### Bulk modulus, density and volume per atom for a set of crystals of space group Fmm2

Calculations with SevenNet-l3i5, performed in SevenNet 0.13.0, yield the bulk modulus, density and volume per atom of the 9 crystals of space group Fmm2 listed below. Mean atomic masses are included for reference. They are fixed by the formula and are not calculated quantities.

| crystal | mean atomic mass (u) | bulk modulus (GPa) | density (g/cm³) | volume per atom (Å³) |
|---|---|---|---|---|
| Sr2Ca2Al6O13 | 27.2 | 85.9 | 2.836 | 15.92 |
| Ti2TaNbAl8Ni4 | 51.3 | 119.2 | 5.937 | 14.34 |
| V4Co2Ni2Si3Ge | 49.7 | 224.0 | 6.024 | 13.69 |
| Ga3InSb2P2 | 78.7 | 54.3 | 4.945 | 26.42 |
| Al2Ga2AsP3 | 45.2 | 76.6 | 3.499 | 21.43 |
| W3Si2Ge4 | 99.8 | 196.5 | 11.229 | 14.76 |
| Fe2Pd3Pt3 | 127.0 | 217.0 | 14.371 | 14.68 |
| Al2GaIn5P8 | 59.1 | 63.6 | 4.038 | 24.30 |
| ZnAg2GeSe2S2 | 72.0 | 50.4 | 5.005 | 23.88 |

Of all crystals listed, V4Co2Ni2Si3Ge has the highest bulk modulus (224.0 GPa) and ZnAg2GeSe2S2 the lowest (50.4 GPa). A higher bulk modulus goes, as a rule, with a smaller volume per atom. The tendency does not hold for Ga3InSb2P2 and ZnAg2GeSe2S2. With a bulk modulus of 54.3 GPa, Ga3InSb2P2 exceeds ZnAg2GeSe2S2 (50.4 GPa), but the volume per atom of Ga3InSb2P2, 26.42 Å³, is larger than that of ZnAg2GeSe2S2, 23.88 Å³. The 3 crystals that contain phosphorus have a mean bulk modulus of 64.8 GPa. For the remaining crystals the mean is 148.8 GPa.